Computed reflectance at 589 nm, lattice parameter a and maximum zone-centre phonon frequency without LO shift of crystals of space group I-4

The table below lists the reflectance at 589 nm, lattice parameter a and maximum zone-centre phonon frequency without LO shift of 6 crystals of space group I-4, calculated with PBEsol in VASP.

| crystal | reflectance at 589 nm (%) | a (Å) | max. phonon at Γ, no LO shift (cm⁻¹) |
|---|---|---|---|
| Zn4SiGeO8 | 11.70 | 7.08 | 882 |
| AlGaAg2Se4 | 31.92 | 5.91 | 342 |
| Li2AlGaSe4 | 21.44 | 5.85 | 357 |
| AlGaAu2Se4 | 33.68 | 5.84 | 331 |
| SiGeO4 | 5.77 | 4.99 | 997 |
| GeCO4 | 8.71 | 4.47 | 992 |

If you rank the crystals by reflectance at 589 nm and then by maximum zone-centre phonon frequency without LO shift, the second ranking is the first one turned around. The lowest reflectance at 589 nm belongs to SiGeO4, at 5.77 %. The highest belongs to AlGaAu2Se4, at 33.68 %. The 3 crystals that contain selenium have a mean reflectance at 589 nm of 29.01 %, the others one of 8.73 %.